Crystals of two elements: formation energy and mean nearest-neighbour distance

Collected below are 10 crystals of two elements and their formation energy and mean nearest-neighbour distance, each value the result of a SevenNet-0 calculation in SevenNet.

| crystal | formation energy (eV/atom) | mean nearest-neighbour distance (Å) |
|---|---|---|
| Cu3Ge (Cu3Au type) | -0.0072 | 2.6196 |
| Nb2N (P-31m) | -0.8686 | 2.1736 |
| Al12Mo (Im-3) | -0.1417 | 2.7365 |
| CrGe (P2_13) | -0.0829 | 2.4239 |
| TiMo7 (Im-3m) | -0.1263 | 2.7439 |
| TiO2 (P3_121) | -3.0472 | 1.8243 |
| LaF3 (P6_3/mmc) | -4.1230 | 2.4221 |
| Al9Ir2 (P2_1/c) | -0.5313 | 2.5446 |
| Al5Ag2 (R-3m) | 0.0000 | 2.8055 |
| VN (WC type) | -1.0958 | 2.0642 |

Al5Ag2 tops the list for mean nearest-neighbour distance with 2.8055 Å, while TiO2 comes last with 1.8243 Å. By and large, the larger the mean nearest-neighbour distance, the higher the formation energy. Not every pair fits. With a mean nearest-neighbour distance of 2.7365 Å, Al12Mo is ahead of CrGe at 2.4239 Å, but its formation energy of -0.1417 eV/atom is lower than the -0.0829 eV/atom of CrGe. TiMo7 and Cu3Ge break the pattern too: TiMo7 has the larger mean nearest-neighbour distance of the two (2.7439 Å against 2.6196 Å), yet its formation energy of -0.1263 eV/atom is lower than the -0.0072 eV/atom of Cu3Ge. Although CrGe and LaF3 share nearly the same mean nearest-neighbour distance (2.4239 Å and 2.4221 Å), they differ clearly in formation energy, with -0.0829 eV/atom and -4.1230 eV/atom.